Films that contain indium: work function and density of states near the Fermi level

For 6 films that contain indium, the table gives the work function and density of states near the Fermi level as calculated with r2SCAN in VASP 6.6.1. A relaxation with PBEsol provides the crystal structures used here.

```
crystal            crystal structure                    film  work function (eV)  DOS within 0.2 eV of the Fermi level (states/eV per atom)
In2AuSb2(001)                   P2/c                  11.4 Å               4.298                                                        0.3
Li2InAg(110)                   F-43m                  11.5 Å               3.883                                                        0.4
In3Hg2Sn5Bi5(100)                  –  9 Å, Hg at the surface               4.103                                                        0.4
In3Tl2Sn5Bi5(100)                  –  9 Å, Tl at the surface               3.970                                                        0.5
InAu3BiSb(001)                P2_1/m                   8.8 Å               4.370                                                        0.4
In2BAsP2(100)                  I-4m2                   7.6 Å               4.646                                                        0.2
```

The largest work function belongs to In2BAsP2(100), with 4.646 eV. At the other end, the work function of Li2InAg(110) is smallest, with 3.883 eV. A larger work function largely goes together with a lower density of states near the Fermi level, though not for every pair of crystals. The tendency does not hold for In3Tl2Sn5Bi5(100) and Li2InAg(110). With a work function of 3.970 eV, In3Tl2Sn5Bi5(100) exceeds Li2InAg(110) (3.883 eV) in this respect, but its density of states near the Fermi level of 0.5 states/eV per atom is higher than that of Li2InAg(110), which is 0.4 states/eV per atom.